For 7 crystals of space group I4/mcm that contain tin, the density, volume per atom and formation energy were calculated with PBE, using GPAW. The results are collected in the table that follows. Mean atomic masses follow from the chemical formulas and are therefore not computed quantities.

| crystal | density (g/cm³) | mean atomic mass (u) | volume per atom (Å³) | formation energy (eV/atom) |
|---|---|---|---|---|
| CsSn2Br5 | 4.3 | 96 | 37.36 | −1.1633 |
| CaSnO3 | 5.3 | 41 | 12.92 | −2.1695 |
| SrSnO3 | 6.2 | 51 | 13.66 | −2.1998 |
| ZnSnSe2 | 6.2 | 86 | 22.86 | −0.0240 |
| ZnSnTe2 | 6.4 | 110 | 28.56 | 0.0741 |
| Fe5SnB2 | 7.5 | 52 | 11.57 | −0.0835 |
| Nb5Sn3 | 8.7 | 103 | 19.65 | −0.0707 |

The spread in volume per atom is bounded by Fe5SnB2, at 11.57 Å³, and CsSn2Br5, at 37.36 Å³. Read row by row, the table suggests that the mean atomic mass mostly follows the volume per atom upward. The trend fails for CsSn2Br5 against ZnSnTe2: CsSn2Br5 leads in volume per atom (37.36 Å³ against 28.56 Å³), but its mean atomic mass is lower (96 u against 110 u).